## Comparing crystals that contain cadmium by Poisson's ratio, minimum optical phonon frequency, Debye temperature and Young's modulus

In this example, UPET 0.3.1 and PET-OMAD-S were used to calculate the Poisson's ratio, minimum optical phonon frequency, Debye temperature and Young's modulus for 7 crystals that contain cadmium, and the results are collected in the table below.

| crystal | Poisson's ratio | min. optical phonon at Γ (cm⁻¹) | elastic Debye temperature (K) | Young's modulus (GPa) |
|---|---|---|---|---|
| Cd4Si2GeSnN8 (P1) | 0.31 | 84 | 462 | 179.8 |
| CdNi3C (Pm-3m) | 0.33 | 133 | 433 | 200.7 |
| Zn6Cd2SeS7 (P3m1) | 0.33 | 25 | 294 | 71.4 |
| Mg2CdSeS2 (Cmc2_1) | 0.37 | 47 | 247 | 43.1 |
| GaCd3N (Pm-3m) | 0.40 | 16 | 180 | 42.0 |
| Cd6Te3Se2S (Pm) | 0.36 | 24 | 169 | 38.5 |
| Cd3HgTe3S (Pm) | 0.36 | 22 | 154 | 35.8 |

One trend stands out: when the Debye temperature is higher, the Young's modulus is in most cases higher too. Not every pair follows it. Compare Cd4Si2GeSnN8 and CdNi3C: the Debye temperature of Cd4Si2GeSnN8 is 462 K, that of CdNi3C is 433 K, but for the Young's modulus we find 179.8 GPa for Cd4Si2GeSnN8 and 200.7 GPa for CdNi3C, so the Young's modulus of Cd4Si2GeSnN8 is lower. Splitting the table into two groups helps. Those that contain sulfur, 4 crystals in all, average 47.2 GPa in Young's modulus, compared with 140.8 GPa for the rest.